**Table of defect formation energy and density of states near the Fermi level for carbon vacancies**

Listed here are 15 carbon vacancies with their defect formation energy and density of states near the Fermi level, as calculated with PBEsol in Quantum ESPRESSO.

```
crystal     crystal structure                                                                                       defect  defect formation energy (eV)  DOS within 0.4 eV of the Fermi level (states/eV per atom)
Ge3C                     P3m1                                                                  C vacancy, cell of 35 atoms                          -0.9                                                      0.197
HfC                    I4/mmm                           C vacancy, +1% biaxial strain in the (001) plane, cell of 31 atoms                          -0.7                                                      0.191
TaNbVC3                  C2/m                                     C vacancy (next to 2 Nb, 1 Ta and 3 V), cell of 23 atoms                          -0.1                                                      0.410
Si5C3                      Pm                                                    C vacancy (site 2 of 3), cell of 31 atoms                           0.2                                                      0.151
ZrVC2                  P4/mmm  C vacancy (next to 2 V and 4 Zr), +1.5% biaxial strain in the (001) plane, cell of 31 atoms                           0.4                                                      0.436
ZrTaC2                   R-3m                                                                  C vacancy, cell of 27 atoms                           0.8                                                      0.262
Ti2CN                    R-3m                                                                  C vacancy, cell of 27 atoms                           0.8                                                      0.315
Hf2Ti4C3N3                 Cm                                          C vacancy (next to 1 Hf and 5 Ti), cell of 35 atoms                           0.8                                                      0.285
Si6GeC5                    Cm                                                    C vacancy (site 1 of 5), cell of 23 atoms                           1.0                                                      0.088
TaC                    P6_3mc                                                    C vacancy (site 2 of 2), cell of 31 atoms                           1.5                                                      0.427
Nb4CN3                  P-3m1                                                                  C vacancy, cell of 31 atoms                           1.7                                                      0.327
CrMo3C2N2               P-6m2                                                                  C vacancy, cell of 31 atoms                           1.7                                                      0.463
Zr2Hf2C3N                R-3m                                          C vacancy (next to 3 Hf and 3 Zr), cell of 31 atoms                           1.9                                                      0.216
Si8GeC7                    Cm                                                    C vacancy (site 1 of 7), cell of 31 atoms                           2.6                                                      0.086
Nb2InC               P6_3/mmc                                                                  C vacancy, cell of 31 atoms                           2.7                                                      0.500
```

Sorting the crystals by density of states near the Fermi level brings no clear order into their defect formation energy. I compared the 3 crystals that contain silicon with the remainder. Their mean density of states near the Fermi level is 0.108 states/eV per atom, that of the others 0.336 states/eV per atom. The density of states near the Fermi level ranges from 0.086 states/eV per atom for the C vacancy in Si8GeC7 to 0.500 states/eV per atom for the C vacancy in Nb2InC.